# Values of volume per atom, effective hole mass and formation energy calculated for crystals that contain gallium

Below are the volume per atom, effective hole mass and formation energy of 14 crystals that contain gallium, obtained from rSCAN calculations in VASP 6.6.1.

| crystal | structure | volume per atom (Å³) | hole mass (mₑ) | formation energy (eV/atom) |
|---|---|---|---|---|
| YGaIn2N4 | Pm | 15.00 | 1.9 | −0.6205 |
| Sc2GaInO6 | P-6m2 | 12.02 | 1.3 | −2.8529 |
| BaZrGa2O6 | P4/mmm | 11.31 | 1.2 | −2.5099 |
| AlGaO3 | R3m | 9.62 | 0.9 | −2.6499 |
| LiGaSeS | I2_12_12_1 | 21.54 | 0.6 | −1.1257 |
| LiGaSe2 | I-42d | 23.30 | 0.5 | −1.0591 |
| ScGaIn2N4 | Pm | 14.20 | 0.5 | −0.6626 |
| AlGaIn2N4 | Pm | 13.17 | 0.4 | −0.5549 |
| AlGaCu2Se4 | I-4 | 21.70 | 0.3 | −0.6704 |
| AlGaInP3 | P3m1 | 22.04 | 0.3 | −0.5205 |
| GaBP2 | P-4m2 | 15.60 | 0.2 | −0.2708 |
| Ga3As2P | P3m1 | 21.91 | 0.2 | −0.4734 |
| Ga4As3P | Cm | 22.11 | 0.1 | −0.4705 |
| GaAs | wurtzite | 22.78 | 0.1 | −0.4493 |

Ordered by effective hole mass, the crystals fall roughly into the reverse order of formation energy. The trend does not hold for YGaIn2N4 relative to LiGaSeS. The effective hole mass is larger for YGaIn2N4 (1.9 mₑ) than for LiGaSeS (0.6 mₑ), while the formation energy is higher for YGaIn2N4 (−0.6205 eV/atom) than for LiGaSeS (−1.1257 eV/atom).